For 7 crystals of four elements the table gives density of states at the Fermi level, net spin moment per atom and mean nearest-neighbour distance. The numbers were calculated with PBEsol, run in the unnamed code. The mean atomic mass column comes from the formula alone, not from the calculations.

| crystal | DOS at the Fermi level (states/eV per atom) | net moment per atom (μB) | mean nearest-neighbour distance (Å) | mean atomic mass (u) |
|---|---|---|---|---|
| Mn4Co4CN (P4/mmm) | 1.152 | 1.38 | 1.998 | 48.15 |
| InFeAgPd (F-43m) | 0.673 | 0.78 | 2.744 | 96.24 |
| CsEuGa4H4 (P2/m) | 0.397 | 0.67 | 1.869 | 56.78 |
| Ti2MnSe2S2 (C2/m) | 0.485 | 0.48 | 2.452 | 53.25 |
| La2TiCoO6 (Fm-3m) | 0.213 | 0.10 | 2.081 | 48.06 |
| Lu2TiCoO6 (Fm-3m) | 0.235 | 0.09 | 2.021 | 55.27 |
| Ba2VSbO6 (Pm) | 0.195 | 0.07 | 1.999 | 54.34 |

Mn4Co4CN has the largest net spin moment per atom in the table, 1.38 μB, while Ba2VSbO6 has the smallest, 0.07 μB. Crystals with a larger net spin moment per atom tend to have a higher density of states at the Fermi level as well, though not in every case. The trend fails for CsEuGa4H4 and Ti2MnSe2S2. CsEuGa4H4 leads in net spin moment per atom, 0.67 μB to 0.48 μB, and yet its density of states at the Fermi level of 0.397 states/eV per atom is lower than the 0.485 states/eV per atom of Ti2MnSe2S2. The mean net spin moment per atom is 0.09 μB for the 3 crystals that contain oxygen and 0.83 μB for all the others.